The table lists density, band gap and elastic constant C13 for 10 crystals that contain silicon, calculated with r2SCAN+D3(BJ) in VASP.

| crystal | structure | density (g/cm³) | band gap (eV) | C13 (GPa) |
|---|---|---|---|---|
| SiBiTe3 | P-31m | 6.116 | 0.97 | 10.0 |
| SiSe2 | CdI2 type | 4.795 | 0.73 | 7.9 |
| Si2SnC | I-42d | 4.628 | 0.28 | 87.2 |
| Si2GeC | I-42d | 3.956 | 0.73 | 91.2 |
| MgSiAs2 | I-42d | 3.651 | 1.48 | 57.2 |
| Zr3SiS8 | P-3m1 | 3.574 | 0.00 | 11.7 |
| SiO2 | CdI2 type | 3.573 | 7.20 | 9.1 |
| ZrSi3S8 | P-3m1 | 3.098 | 0.53 | 7.9 |
| SiS2 | P4_2/nmc | 2.466 | 1.94 | 10.1 |
| AlSiPS | P3m1 | 2.321 | 1.24 | 11.0 |

In this set, the elastic constant C13 shows no clear dependence on the band gap.